## Calculated mean nearest-neighbour distance, work function and band gap of single layers

This table records the mean nearest-neighbour distance, work function and band gap calculated for 9 single layers. CP2K was used with PBE throughout.

| crystal | mean nearest-neighbour distance (Å) | work function (eV) | band gap (eV) |
|---|---|---|---|
| NbWSe2S2 | 2.472 | 5.60 | 0.0 |
| GeSnTe4 | 2.897 | 5.19 | 0.0 |
| NbSn3S8 | 2.549 | 6.02 | 0.0 |
| Zr2Hf2Te3SeS4 | 2.645 | 5.04 | 0.0 |
| VS2 | 2.371 | 5.48 | 0.0 |
| ZrTiSe4 | 2.614 | 5.49 | 0.0 |
| Fe2SeS | 2.207 | 4.57 | 0.0 |
| CrTe2 | 2.716 | 4.58 | 0.0 |
| Hf2TaNbSe8 | 2.634 | 5.04 | 0.0 |

The mean nearest-neighbour distance and the work function appeared unrelated across the table. Of the crystals in the table, GeSnTe4 had the largest mean nearest-neighbour distance, at 2.897 Å, and Fe2SeS the smallest, at 2.207 Å.